### Crystals that contain sulfur, computed mean nearest-neighbour distance and formation energy

Calculated mean nearest-neighbour distance and formation energy for 7 crystals that contain sulfur follow. Method: revTPSS, program: VASP. Mean atomic mass follows directly from composition and needs no calculation.

| crystal | mean atomic mass (u) | mean nearest-neighbour distance (Å) | formation energy (eV/atom) |
|---|---|---|---|
| Na3NbS4 (I-43m) | 36.26 | 2.5281 | −1.1166 |
| Mg2ZnCdS2O2 (Pm) | 40.31 | 2.1047 | −1.4316 |
| GeSnSeS (P3m1) | 75.59 | 2.6504 | −0.3067 |
| Yb4SO3 (Pm-3m) | 96.53 | 2.4984 | −2.8452 |
| Sn3Te2S (P-3m1) | 107.23 | 3.0328 | −0.3605 |
| Pb2SeS (Cm) | 131.36 | 2.9821 | −0.5170 |
| Hg4TeSe2S (P4/mmm) | 140.00 | 2.7466 | −0.0268 |

Crystals with a larger mean nearest-neighbour distance mostly have a higher formation energy as well. Sn3Te2S and Hg4TeSe2S go against this tendency. Sn3Te2S has the larger mean nearest-neighbour distance (3.0328 Å against 2.7466 Å), yet its formation energy is lower: −0.3605 eV/atom against −0.0268 eV/atom. Na3NbS4 (2.5281 Å) and Yb4SO3 (2.4984 Å) are close in mean nearest-neighbour distance, yet their formation energy is −1.1166 eV/atom and −2.8452 eV/atom. Formation energy is highest for Hg4TeSe2S, at −0.0268 eV/atom, and lowest for Yb4SO3, at −2.8452 eV/atom.